**Change in volume per atom, distance to the site's neighbours and density of states near the Fermi level of point defects in crystals that contain carbon**

The table covers 10 point defects in crystals that contain carbon. Each row gives the change in volume per atom, distance to the site's neighbours and density of states near the Fermi level as calculated with PBE in GPAW.

| crystal | crystal structure | defect | change in volume (%) | mean distance to neighbours (Å) | DOS within 0.4 eV of the Fermi level (states/eV per atom) |
|---|---|---|---|---|---|
| SiGePbC | R3m | 14.3% P | 4.1 | 2.25 | 0.141 |
| HfTiSiC | Pmc2_1 | S-doped, cell of 32 atoms | 2.7 | 2.41 | 0.404 |
| Ti8C5 | R-3m | 5% P | 2.4 | 2.32 | 0.516 |
| TiTaNbC3 | P3m1 | Hf-doped, cell of 24 atoms | 1.9 | 2.26 | 0.328 |
| ZrTa5C6 | P-3m1 | 20% Sc | 1.5 | 2.32 | 0.267 |
| Si2GeC | Pmn2_1 | 12.5% B | 1.0 | 2.02 | 0.095 |
| Si5Ge3SnC3 | Pm | 10% Al | 0.1 | 2.03 | 0.106 |
| HfTaNbC3 | P3m1 | Ti-doped, cell of 24 atoms | -0.7 | 2.23 | 0.281 |
| HfC | I4/mmm | 25% N, +1% biaxial strain in the (001) plane | -0.7 | 2.32 | 0.176 |
| Ti2AlC | P6_3/mmc | Si-doped, cell of 32 atoms | -1.0 | 2.95 | 0.389 |

I could not find a consistent link between the change in volume per atom and the density of states near the Fermi level in these data. The extremes of the change in volume per atom are SiGePbC with 14.3% P at 4.1 % and Si-doped Ti2AlC at -1.0 %.